The mean nearest-neighbour distance and work function given here for 8 films that contain strontium are results of PBE calculations run in VASP 6.6.1.

```
crystal           crystal structure                    film  mean nearest-neighbour distance (Å)  work function (eV)
Sr3La3S2I10(001)                  –   9 Å, S at the surface                                3.106               3.335
SrAl4(100)                   I4/mmm                   6.7 Å                                2.828               3.880
Sr2ZnAg3(110)                     –  8 Å, Zn at the surface                                2.922               3.131
Sr2CuO3(001)                   Immm                   6.4 Å                                2.169               2.218
Sr2FeO4(001)                 I4/mmm                  18.7 Å                                2.104               2.490
SrCo2As2(101)                I4/mmm                   7.4 Å                                2.454               3.965
SrAu2(11-20)                 P6/mmm                   9.6 Å                                2.935               3.519
SrCa(101)                    P4/mmm                  13.4 Å                                3.975               2.682
```

Within this table, the mean nearest-neighbour distance cannot be read from the work function. The values of work function span from 3.965 eV for SrCo2As2(101) down to 2.218 eV for Sr2CuO3(001).